Minimum direct gap, lattice parameter a and formation energy of crystals of space group I-42d that contain tellurium

The table lists the minimum direct gap, lattice parameter a and formation energy of 6 crystals of space group I-42d that contain tellurium, calculated with LDA in GPAW 26.7.0. The mean atomic mass is fixed by the formula of each crystal.

| crystal | minimum direct gap (eV) | a (Å) | formation energy (eV/atom) | mean atomic mass (u) |
|---|---|---|---|---|
| LiAlTe2 | 2.2 | 6.2479 | -0.6842 | 72.28 |
| LiGaTe2 | 1.8 | 6.2191 | -0.5920 | 82.97 |
| LiInTe2 | 1.5 | 6.3213 | -0.5854 | 94.24 |
| GaCuTe2 | 0.4 | 5.9138 | -0.2518 | 97.12 |
| MgCdTe2 | 1.5 | 6.3712 | -0.5986 | 97.98 |
| GaAgTe2 | 0.3 | 6.1806 | -0.2249 | 108.20 |

The lattice parameter a tends to fall as the formation energy rises across the table. The tendency does not hold for LiInTe2 and LiAlTe2. Although LiInTe2 has a higher formation energy, -0.5854 eV/atom against -0.6842 eV/atom, its lattice parameter a of 6.3213 Å is larger than the 6.2479 Å of LiAlTe2. Along the series LiAlTe2 6.2479 Å, LiGaTe2 6.2191 Å, LiInTe2 6.3213 Å, the steps down the group change the lattice parameter a in both directions.